For 15 point defects in crystals that contain gallium, the table reports the distance to the site's neighbours and maximum atomic spin moment. All entries come from r2SCAN+rVV10 calculations that we run in the unnamed code.

```
crystal	crystal structure	defect	mean distance to neighbours (Å)	max. spin moment of an atom (μB)
Ga2SnI6	R3	In-doped, cell of 36 atoms	3.18	0.332
Ti2GaPt2Sb	I-42d	V-doped, cell of 24 atoms	2.86	1.540
Al2GaAsP2	I-4m2	10% Pb	2.71	0.136
Ga2S3	P6_1	Pb-doped, cell of 30 atoms	2.69	0.245
GaSb	zinc blende	Mn-doped, cell of 32 atoms	2.65	4.197
TaGaCd2P4	Pmm2	Si-doped, cell of 32 atoms	2.59	0.141
GaFe3	Fm-3m	12.5% Sn	2.59	2.725
GaSe	P-6m2	Co-doped, cell of 32 atoms	2.36	2.038
NbGaO4	C2/m	Pb-doped, cell of 36 atoms	2.27	0.185
AlGa3P4	P-43m	Ni-doped, cell of 32 atoms	2.26	1.255
GaP	zinc blende	Co-doped, cell of 54 atoms	2.26	1.835
YGaO3	Pnma	Cd-doped, cell of 40 atoms	2.16	0.198
Ga2O3	C2/m	12.5% Ni	1.97	0.881
GaN	wurtzite	Co-doped, cell of 36 atoms	1.94	2.742
ScGaSiGeO7	P1	B-doped, cell of 44 atoms	1.48	0.456
```

The distance to the site's neighbours and the maximum atomic spin moment show no clear relation in this table. The 4 crystals that contain oxygen have a mean maximum atomic spin moment of 0.430 μB, and the remaining ones a mean maximum atomic spin moment of 1.562 μB. With almost equal distance to the site's neighbours, 2.27 Å for Pb-doped NbGaO4 and 2.26 Å for Co-doped GaP, the two crystals still differ clearly in maximum atomic spin moment: 0.185 μB against 1.835 μB.